## Phonon-limited resistivity at 300 K, electron–phonon coupling constant and Drude plasma energy computed for a set of crystals of two elements

We calculated phonon-limited resistivity at 300 K, electron–phonon coupling constant and Drude plasma energy for 7 crystals of two elements. All values come from r2SCAN calculations carried out in the unnamed code.

<table>
<tr><th>crystal</th><th>resistivity from phonons at 300 K (μΩ cm)</th><th>electron–phonon coupling λ</th><th>Drude plasma energy (eV)</th></tr>
<tr><td>ScHf5 (P-62m)</td><td>37</td><td>0.312</td><td>3.4</td></tr>
<tr><td>Ta5Mo (Cmmm)</td><td>19</td><td>0.802</td><td>6.8</td></tr>
<tr><td>V2W (I4/mmm)</td><td>16</td><td>0.903</td><td>7.0</td></tr>
<tr><td>RuW (Cmmm)</td><td>15</td><td>0.352</td><td>4.7</td></tr>
<tr><td>Cu2Ru (Immm)</td><td>13</td><td>0.466</td><td>6.5</td></tr>
<tr><td>VSi2 (I4/mmm)</td><td>11</td><td>0.263</td><td>5.0</td></tr>
<tr><td>TiOs (CsCl type)</td><td>4</td><td>0.081</td><td>4.2</td></tr>
</table>

In most pairs of crystals, the one with the higher Drude plasma energy also has the larger electron–phonon coupling constant. The tendency does not hold for VSi2 and ScHf5. Although the Drude plasma energy of VSi2 is higher (5.0 eV compared with 3.4 eV), its electron–phonon coupling constant of 0.263 is smaller than the 0.312 of ScHf5.